## Gap between filled and empty levels, change in volume per atom and substitution energy of sulfur-doped crystals

We used the unnamed code with r2SCAN+D4 to calculate the gap between filled and empty levels, change in volume per atom and substitution energy of 8 sulfur-doped crystals, and the table summarizes what came out.

\begin{tabular}{lrrrrr}
\hline
crystal & crystal structure & defect & gap between filled and empty levels (eV) & change in volume (\%) & substitution energy (eV) \\
\hline
ZnAl2O4 & spinel & S-doped, cell of 28 atoms & 3.639 & 4.628 & 4.879 \\
Sr5TeSe4 & I4/m & S-doped, cell of 40 atoms & 2.507 & -0.517 & -0.206 \\
Ca2Ga2O5 & Ima2 & S-doped, cell of 36 atoms & 2.509 & 4.372 & 4.114 \\
Ca3SiO & Imma & S-doped, cell of 30 atoms & 0.534 & 5.788 & 3.380 \\
Al2CuAgTe4 & I-4 & S-doped, cell of 32 atoms & 1.561 & -2.309 & -0.825 \\
SiC & R3m & S-doped, cell of 70 atoms & 0.000 & 1.464 & 4.114 \\
Cu3PSe4 & Pmn2\_1 & S-doped, cell of 32 atoms & 0.444 & -1.059 & -0.370 \\
B3PC6N2 & P1 & S-doped, cell of 48 atoms & 0.000 & 3.193 & 4.462 \\
\hline
\end{tabular}

S-doped ZnAl2O4 stands out with the highest substitution energy, 4.879 eV, whereas the lowest value, -0.825 eV, is found for S-doped Al2CuAgTe4. There is a general tendency for the substitution energy to be higher where the change in volume per atom is larger. S-doped Ca3SiO and S-doped B3PC6N2 go against this tendency: with a change in volume per atom of 5.788 %, S-doped Ca3SiO exceeds S-doped B3PC6N2 (3.193 %) in this respect, yet its substitution energy, 3.380 eV, is lower than that of S-doped B3PC6N2, 4.462 eV. Taken as a group, the 3 crystals that contain oxygen average 4.124 eV in substitution energy, against 1.435 eV for all other entries.

All defects are taken as neutral, with energies referred to atoms exchanged with the pure elements.